The table below lists the volume per atom and density of states near the Fermi level of 9 crystals of space group P3m1 that contain silver. All values were calculated with LDA in VASP 6.6.1.

```json
[
  {"crystal": "InCuAg", "volume per atom (Å³)": 16.01, "DOS within 0.2 eV of the Fermi level (states/eV per atom)": 0.2},
  {"crystal": "Al3CuAg", "volume per atom (Å³)": 15.59, "DOS within 0.2 eV of the Fermi level (states/eV per atom)": 0.3},
  {"crystal": "InAgAu3", "volume per atom (Å³)": 19.28, "DOS within 0.2 eV of the Fermi level (states/eV per atom)": 0.3},
  {"crystal": "InCuAgSn", "volume per atom (Å³)": 20.10, "DOS within 0.2 eV of the Fermi level (states/eV per atom)": 0.4},
  {"crystal": "InNiAg", "volume per atom (Å³)": 15.15, "DOS within 0.2 eV of the Fermi level (states/eV per atom)": 0.5},
  {"crystal": "Ag2RhIr", "volume per atom (Å³)": 14.76, "DOS within 0.2 eV of the Fermi level (states/eV per atom)": 0.9},
  {"crystal": "TiAl2Ag", "volume per atom (Å³)": 15.75, "DOS within 0.2 eV of the Fermi level (states/eV per atom)": 0.9},
  {"crystal": "AgRh", "volume per atom (Å³)": 14.59, "DOS within 0.2 eV of the Fermi level (states/eV per atom)": 1.0},
  {"crystal": "CoCuAgIr", "volume per atom (Å³)": 13.00, "DOS within 0.2 eV of the Fermi level (states/eV per atom)": 1.0}
]
```

Although the volume per atom of Al3CuAg (15.59 Å³) was very close to that of TiAl2Ag (15.75 Å³), the density of states near the Fermi level was clearly different: 0.3 states/eV per atom for Al3CuAg and 0.9 states/eV per atom for TiAl2Ag. I found that a larger volume per atom usually went together with a lower density of states near the Fermi level.

An exception to this was InCuAgSn: its volume per atom (20.10 Å³) was larger than that of InCuAg (16.01 Å³), but its density of states near the Fermi level (0.4 states/eV per atom) was higher than that of InCuAg (0.2 states/eV per atom). For the 4 crystals that contain indium, the mean density of states near the Fermi level came to 0.3 states/eV per atom, compared with 0.8 states/eV per atom for all the others.

Because LDA tends to give slightly smaller volumes than measured, the densities were probably slightly too high.